### Computed mean nearest-neighbour distance and maximum zone-centre phonon frequency without LO shift for crystals of three elements

Below are mean nearest-neighbour distance and maximum zone-centre phonon frequency without LO shift of 9 crystals of three elements. The values come from PBEsol calculations run in the unnamed code.

```json
[
  {"crystal": "ScTl3C3 (P6_3/mmc)", "mean nearest-neighbour distance (Å)": 2.334, "max. phonon at Γ, no LO shift (cm⁻¹)": 533},
  {"crystal": "Ga2In5N7 (R3m)", "mean nearest-neighbour distance (Å)": 2.061, "max. phonon at Γ, no LO shift (cm⁻¹)": 659},
  {"crystal": "NbMoN2 (P-6m2)", "mean nearest-neighbour distance (Å)": 2.182, "max. phonon at Γ, no LO shift (cm⁻¹)": 583},
  {"crystal": "GaIn3N4 (P3m1)", "mean nearest-neighbour distance (Å)": 2.072, "max. phonon at Γ, no LO shift (cm⁻¹)": 649},
  {"crystal": "KIO3 (P6_3)", "mean nearest-neighbour distance (Å)": 1.981, "max. phonon at Γ, no LO shift (cm⁻¹)": 803},
  {"crystal": "TaSi4C5 (P3m1)", "mean nearest-neighbour distance (Å)": 1.911, "max. phonon at Γ, no LO shift (cm⁻¹)": 854},
  {"crystal": "Ti3MoSi4 (Pmm2)", "mean nearest-neighbour distance (Å)": 2.604, "max. phonon at Γ, no LO shift (cm⁻¹)": 434},
  {"crystal": "LaAuO3 (R-3c)", "mean nearest-neighbour distance (Å)": 2.183, "max. phonon at Γ, no LO shift (cm⁻¹)": 532},
  {"crystal": "TiVC (P4/nmm)", "mean nearest-neighbour distance (Å)": 2.009, "max. phonon at Γ, no LO shift (cm⁻¹)": 669}
]
```

TaSi4C5 has the highest maximum zone-centre phonon frequency without LO shift, 854 cm⁻¹. Ti3MoSi4 has the lowest, 434 cm⁻¹. Maximum zone-centre phonon frequency without LO shift and mean nearest-neighbour distance tend to move in opposite directions: where maximum zone-centre phonon frequency without LO shift is higher, mean nearest-neighbour distance is usually smaller. An exception: ScTl3C3 has a higher maximum zone-centre phonon frequency without LO shift than LaAuO3 (533 cm⁻¹, 532 cm⁻¹), while its mean nearest-neighbour distance of 2.334 Å is larger than the 2.183 Å of LaAuO3.